### Computed minimum direct gap and ionisation energy for films with (11-20) faces

With WC in GPAW, the minimum direct gap and ionisation energy were calculated for 6 films with (11-20) faces. The table collects the results. The geometries come from an earlier relaxation with LDA.

| crystal | crystal structure | film | minimum direct gap (eV) | ionisation energy (eV) |
|---|---|---|---|---|
| Si2Ge3Sn(11-20) | P3m1 | 8.0 Å, H-capped | 1.18 | 4.4 |
| B3SbAsP(11-20) | P3m1 | 6.8 Å | 0.55 | 5.0 |
| AlInAsP(11-20) | R3m | 6.1 Å | 0.59 | 5.3 |
| ZnSiAsP(11-20) | R3m | 3.8 Å | 1.40 | 5.6 |
| Zn2TeSe(11-20) | P3m1 | 6.1 Å | 2.22 | 5.6 |
| Zn2AsBr(11-20) | R3m | 4.0 Å | 2.84 | 5.7 |

The highest ionisation energy in the table belongs to Zn2AsBr(11-20), at 5.7 eV, and the lowest to Si2Ge3Sn(11-20), at 4.4 eV. As a tendency, minimum direct gap and ionisation energy rise together. Entries with a larger minimum direct gap generally show a higher ionisation energy. For Si2Ge3Sn(11-20) and B3SbAsP(11-20) the tendency is reversed: minimum direct gap 1.18 eV against 0.55 eV, ionisation energy 4.4 eV against 5.0 eV, so Si2Ge3Sn(11-20) has the larger minimum direct gap but the lower ionisation energy. For the crystals that contain zinc, 3 in number, the mean ionisation energy is 5.6 eV. The rest come to 4.9 eV.